Table of band gaps, crystals that contain magnesium

This table holds calculated band gaps for 16 crystals that contain magnesium. The method was r2SCAN+D3(BJ), and the program was VASP. Before these calculations, the geometries were relaxed with PBEsol. The mean atomic mass was not computed in these runs. It is set by the composition.

| crystal | band gap (eV) | mean atomic mass (u) |
|---|---|---|
| LaMg2 (P6_3/mmc) | 0.00 | 62.5 |
| MgSnAs2 (R3m) | 0.00 | 73.2 |
| Mg3HgSe4 (Pm) | 1.68 | 73.7 |
| MgHgSi2S6 (R3) | 1.75 | 47.3 |
| Mg3Ga (I4/mmm) | 0.00 | 35.7 |
| Mg4AsNCl2 (I-4m2) | 1.86 | 32.1 |
| Mg2ZnCdO4 (Amm2) | 1.97 | 36.3 |
| Mg5ZnBiAsP2 (Amm2) | 0.34 | 53.3 |
| Mg4SbNCl2 (I-4m2) | 1.11 | 38.0 |
| MgZnO2 (Pmn2_1) | 2.37 | 30.4 |
| SrMg2 (P6_3/mmc) | 0.00 | 45.4 |
| MgZn3S4 (P3m1) | 2.97 | 43.6 |
| MgCd3O4 (Amm2) | 0.71 | 53.2 |
| Li4MgZnSiGeO8 (Pm) | 4.48 | 21.6 |
| MgGaIn2 (F222) | 0.00 | 80.9 |
| MgSiO3 (C2/m) | 5.42 | 20.1 |

- In most cases, where the mean atomic mass is higher, the band gap is smaller.
- Not all pairs follow the trend. Mg3HgSe4 has a higher mean atomic mass than Mg3Ga (73.7 u vs. 35.7 u). Its band gap is larger, though: 1.68 eV vs. 0.00 eV.
- Mean band gap: 3.88 eV for the 3 crystals that contain silicon, 1.00 eV for the others.